The table lists work function and density of states near the Fermi level for 16 films with (100) faces. We compute all values with PBEsol in Quantum ESPRESSO 7.5.

```
crystal,crystal structure,film,work function (eV),DOS within 0.2 eV of the Fermi level (states/eV per atom)
Cu2NCl(100),C2,7.1 Å,5.5,0.44
IrWO4(100),P-42_1m,6.9 Å,5.2,0.37
RuB2(100),Pmmn,14.2 Å,5.1,0.26
Ru2SeO3(100),–,"9 Å, Se at the surface",5.1,0.62
Fe3Co(100),Pmma,5.9 Å,5.0,0.88
NiPtW(100),Imm2,4.1 Å,4.9,1.06
Si5Ge3C2(100),I-4m2,5.4 Å,4.9,0.49
Si2GeC(100),Pmn2_1,5.1 Å,4.9,0.45
AlCu4Ag2Sn(100),–,"9 Å, Al at the surface",4.7,0.37
NiPtGe2(100),Pmn2_1,5.4 Å,4.7,0.54
Mn2AlB2(100),Cmmm,8.6 Å,4.6,0.62
YNiSi3(100),Cmmm,5.8 Å,4.4,0.50
TiW2(100),Fmmm,7.8 Å,4.1,0.99
Ti5VN6(100),C2/m,12.6 Å,3.1,0.45
Zr5C2N3(100),C2/m,14.6 Å,2.7,0.25
CaN2(100),I4/mmm,7.1 Å,2.6,0.40
```

Comparing the work function with the density of states near the Fermi level across the table reveals no clear pattern. Cu2NCl(100) has the largest work function in the table, at 5.5 eV, and CaN2(100) the smallest, at 2.6 eV.